# Minimum direct gap, density and volume per atom for a set of crystals that contain silicon: calculated values

Calculations with PBEsol+D3 in GPAW were carried out for 10 crystals that contain silicon. The table gives the resulting minimum direct gap, density and volume per atom. Unlike the other columns, the mean atomic mass is derived from the formula alone and was not calculated.

```
crystal       structure  minimum direct gap (eV)  mean atomic mass (u)  density (g/cm³)  volume per atom (Å³)
CdSiAs2           I-42d                      0.8                 72.58             5.22                  23.1
SiSe2         CdI2 type                      1.1                 62.01             5.00                  20.6
ZnSiAs2           I-42d                      1.0                 60.83             4.84                  20.9
ZnBeSi2As4        I-42m                      0.6                 53.78             4.55                  19.6
CdSiP2            I-42d                      1.2                 50.61             4.10                  20.5
SiC         zinc blende                      4.5                 20.05             3.23                  10.3
SiC              P6_3mc                      3.2                 20.05             3.22                  10.3
Si2N2O           Cmc2_1                      5.0                 20.04             2.79                  11.9
Na2SiO3          Cmc2_1                      4.3                 20.34             2.65                  12.7
SiS2               Ibam                      2.8                 30.74             2.24                  22.8
```

As a rule, the crystals whose volume per atom is larger are also those whose mean atomic mass is higher. The tendency is not without exceptions. The tendency does not hold for SiS2 and SiSe2: with 22.8 Å³ the volume per atom of SiS2 is larger than the 20.6 Å³ of SiSe2, while the mean atomic mass of SiS2, 30.74 u, is lower than that of SiSe2, 62.01 u. With a volume per atom of 23.1 Å³, CdSiAs2 is close to SiS2 (22.8 Å³). Their mean atomic masses, however, are clearly different: 72.58 u for CdSiAs2 and 30.74 u for SiS2.